Crystals of space group P3m1 and their calculated maximum atomic spin moments

This entry collects the maximum atomic spin moments of 7 crystals of space group P3m1. The values are results of PBE calculations performed with FLEUR. These calculations start from structures that had been relaxed with PBE+D3(BJ). It should be understood that the mean atomic mass follows from the formula and is not a calculated result.

```
crystal,max. spin moment of an atom (μB),mean atomic mass (u)
ReWSeS3,0.00,90.9
VMoSe3S,0.68,69.3
ReMoSeS3,0.09,76.2
VSnSeS3,1.16,57.5
ReWTeS3,0.00,99.0
Re2TeSe3,0.24,122.8
V2Se3S,0.78,61.8
```

- In general, a higher mean atomic mass is accompanied by a smaller maximum atomic spin moment, though the relation is not strict.
- An exception is found in Re2TeSe3 and ReWSeS3. The mean atomic mass of Re2TeSe3 is higher (122.8 u against 90.9 u), but its maximum atomic spin moment, at 0.24 μB, is larger than that of ReWSeS3, at 0.00 μB.
- The 4 crystals that contain rhenium have a mean maximum atomic spin moment of 0.08 μB, while the remaining crystals have a mean of 0.87 μB.